Ionisation energy and electron affinity of sheets that contain zirconium

The values below are calculated, not measured. They give the ionisation energy and electron affinity of 10 sheets that contain zirconium, from r2SCAN runs in VASP 6.6.1.

| crystal | ionisation energy (eV) | electron affinity (eV) |
|---|---|---|
| ZrI2 | 4.321 | 3.800 |
| ZrBr2 | 4.546 | 3.825 |
| ZrCl2 | 4.720 | 3.958 |
| ZrHf3Te2Se4S2 | 5.307 | 4.873 |
| Zr2HfS6 | 6.779 | 5.179 |
| Zr4SeS7 | 6.646 | 5.249 |
| Zr3PtSeS7 | 6.483 | 5.496 |
| ZrTiSe2S2 | 5.851 | 5.647 |
| ZrSn3Se8 | 6.394 | 5.837 |
| ZrSnS4 | 6.929 | 6.260 |

Of all crystals here, ZrSnS4 has the highest ionisation energy. Its value is 6.929 eV. The lowest ionisation energy belongs to ZrI2, with 4.321 eV. The table shows a trend. When the electron affinity is larger, the ionisation energy is mostly higher too. Compare ZrTiSe2S2 and Zr2HfS6: electron affinity 5.647 eV and 5.179 eV, ionisation energy 5.851 eV and 6.779 eV. Here the crystal with the larger electron affinity has the lower ionisation energy, against the trend. The same happens with ZrSn3Se8 and Zr4SeS7. Here ZrSn3Se8 has the larger electron affinity (5.837 eV, while Zr4SeS7 has 5.249 eV). Still, ZrSn3Se8 has the lower ionisation energy: 6.394 eV against 6.646 eV.